Crystals that contain indium: formation energy, density and mean nearest-neighbour distance

Below are formation energy, density and mean nearest-neighbour distance for 8 crystals that contain indium, as obtained from calculations with PBEsol in VASP. The mean atomic mass follows directly from the composition and is not a calculation result.

```
crystal     structure  formation energy (eV/atom)  density (g/cm³)  mean atomic mass (u)  mean nearest-neighbour distance (Å)
Ta3In5          Im-3m                      0.4322             11.8                139.62                                 2.95
AlIn3          P4/mmm                      0.0818              6.6                 92.86                                 3.12
In4PN3           Pmm2                      0.0219              6.3                 66.53                                 2.21
In8Sb7As           R3                     -0.0240              6.3                115.36                                 2.78
InGeBiTe4       I-4m2                     -0.0704              7.0                129.55                                 2.97
In4SbAs3         Pmm2                     -0.1511              5.6                100.73                                 2.66
In2Ag2TeS3         C2                     -0.3609              5.4                 83.64                                 2.53
Zn2InPO2       I4/mmm                     -0.7473              5.8                 51.43                                 2.19
```

The mean nearest-neighbour distance ranges from 2.19 Å for Zn2InPO2 to 3.12 Å for AlIn3. Mean nearest-neighbour distance and mean atomic mass tend to move together here. Crystals with a larger mean nearest-neighbour distance mostly show a higher mean atomic mass. The tendency does not hold for AlIn3 compared with Ta3In5. With mean nearest-neighbour distance values of 3.12 Å and 2.95 Å, their mean atomic masses are 92.86 u and 139.62 u, so the mean atomic mass of AlIn3 is lower.